Screening of crystals that contain hydrogen by minimum direct gap, density and mean nearest-neighbour distance

Here are 14 crystals that contain hydrogen with their minimum direct gap, density and mean nearest-neighbour distance. Every value was computed with r2SCAN+rVV10, and the runs were done in the unnamed code.

```
crystal,minimum direct gap (eV),density (g/cm³),mean nearest-neighbour distance (Å)
LaHO (Fddd),2.721,4.99,2.400
YHO (Fddd),2.991,4.20,2.220
ScHO (Fddd),2.553,3.09,2.047
SnHCl2 (P2_1/c),3.675,3.22,2.022
InHO (Fddd),2.871,6.19,2.021
K2HN (R3m),1.330,1.93,1.782
SiHCl2 (P2_1/c),4.961,1.84,1.763
ZnGe2H6 (P2_1/c),3.132,3.04,1.633
H2C9S2I2N2 (P-1),1.573,2.83,1.415
SiH22C16Br6N2F2 (P-1),2.779,2.28,1.303
H4SeC7 (Pbca),2.683,2.05,1.229
MgH6C2 (P2_1/c),4.013,1.20,1.218
H4C9N2O (C2/m),1.732,1.71,1.202
HC2 (P2_1/c),2.649,1.47,1.196
```

The mean nearest-neighbour distance and the density follow each other fairly well. A larger mean nearest-neighbour distance usually means a higher density. An exception to this trend shows up with K2HN and H2C9S2I2N2. Although K2HN has the larger mean nearest-neighbour distance of the two (1.782 Å against 1.415 Å), its density is lower, at 1.93 g/cm³ against 2.83 g/cm³. A nearly equal mean nearest-neighbour distance, 2.022 Å for SnHCl2 and 2.021 Å for InHO, does not mean a similar density: here it is 3.22 g/cm³ against 6.19 g/cm³.